**Formation energy and lattice parameter a across a set of crystals of space group P2_1/c**

The following table summarises calculated formation energy and lattice parameter a for 6 crystals of space group P2_1/c, obtained with HSE06 in VASP.

```json
[
  {"crystal": "AgPbAsS3", "formation energy (eV/atom)": -0.30, "a (Å)": 6.00},
  {"crystal": "MgAs4", "formation energy (eV/atom)": -0.31, "a (Å)": 5.37},
  {"crystal": "MgAs2P2", "formation energy (eV/atom)": -0.31, "a (Å)": 5.29},
  {"crystal": "MgP4", "formation energy (eV/atom)": -0.38, "a (Å)": 5.16},
  {"crystal": "HfO2", "formation energy (eV/atom)": -3.76, "a (Å)": 5.10},
  {"crystal": "TaNO", "formation energy (eV/atom)": -2.06, "a (Å)": 4.97}
]
```

On the whole, the formation energy follows the lattice parameter a, with crystals of larger lattice parameter a mostly showing a higher formation energy. The trend does not hold for every pair. For HfO2 the lattice parameter a is 5.10 Å, larger than the 4.97 Å of TaNO, but the formation energy of HfO2 is -3.76 eV/atom, which is lower than the -2.06 eV/atom found for TaNO.